For 7 crystals that contain silicon, the band gaps were calculated with LDA+U using VASP 6.6.1, and the results are collected in the table below. Structural relaxation was done beforehand, with r2SCAN. Note the mean atomic mass column: it comes straight from the formula rather than from the calculations.

<table>
<tr><th>crystal</th><th>structure</th><th>band gap (eV)</th><th>mean atomic mass (u)</th></tr>
<tr><td>Zr2HfSiO8</td><td>C2/m</td><td>2.40</td><td>43.1</td></tr>
<tr><td>Cu2SiSe3</td><td>Cc</td><td>0.59</td><td>65.3</td></tr>
<tr><td>Mg2SiGeO6</td><td>C2/m</td><td>3.75</td><td>24.5</td></tr>
<tr><td>HfSiSn2O8</td><td>C2/m</td><td>2.40</td><td>47.7</td></tr>
<tr><td>ZnAg2SiS4</td><td>Pmn2_1</td><td>1.23</td><td>54.7</td></tr>
<tr><td>ZnCu2SiS4</td><td>Pmn2_1</td><td>1.70</td><td>43.6</td></tr>
<tr><td>ZnAu2SiS4</td><td>Pmn2_1</td><td>1.36</td><td>77.0</td></tr>
</table>

At the top of the range for band gap is Mg2SiGeO6, with 3.75 eV. At the bottom is Cu2SiSe3, with 0.59 eV. As the band gap becomes larger, the mean atomic mass mostly becomes lower, with some exceptions. The trend does not hold everywhere. Compare HfSiSn2O8 and ZnCu2SiS4, with a band gap of 2.40 eV and 1.70 eV respectively. Although HfSiSn2O8 has the larger band gap, its mean atomic mass of 47.7 u is higher than the 43.6 u found for ZnCu2SiS4.